Calculated minimum direct gap and volume per atom for crystals of three elements

The table lists 7 crystals of three elements with their minimum direct gap and volume per atom. All values were calculated with rSCAN in VASP 6.6.1.

| crystal | structure | minimum direct gap (eV) | volume per atom (Å³) |
|---|---|---|---|
| Zn3HgS4 | P-4m2 | 1.56 | 20.998 |
| NaZnAs | P4/nmm | 0.92 | 20.105 |
| AgHF2 | R-3m | 1.91 | 13.795 |
| HfSiC2 | P3m1 | 1.65 | 13.037 |
| BAsO4 | I-4 | 5.85 | 11.441 |
| Zr2HfO6 | P-3m1 | 4.22 | 10.823 |
| SiGeO4 | Cmmm | 3.87 | 8.559 |

The volume per atom reaches its maximum for Zn3HgS4 and its minimum for SiGeO4. The two values are 20.998 Å³ and 8.559 Å³. Crystals with a larger minimum direct gap tend to have a smaller volume per atom. The rule is not strict.

Not every pair follows this. BAsO4 has a minimum direct gap of 5.85 eV, and SiGeO4 one of 3.87 eV. The volume per atom of BAsO4 is larger, however, at 11.441 Å³ compared with 8.559 Å³. We may divide the table into two groups. The 3 crystals that contain oxygen have a mean volume per atom of 10.274 Å³. The others have one of 16.984 Å³.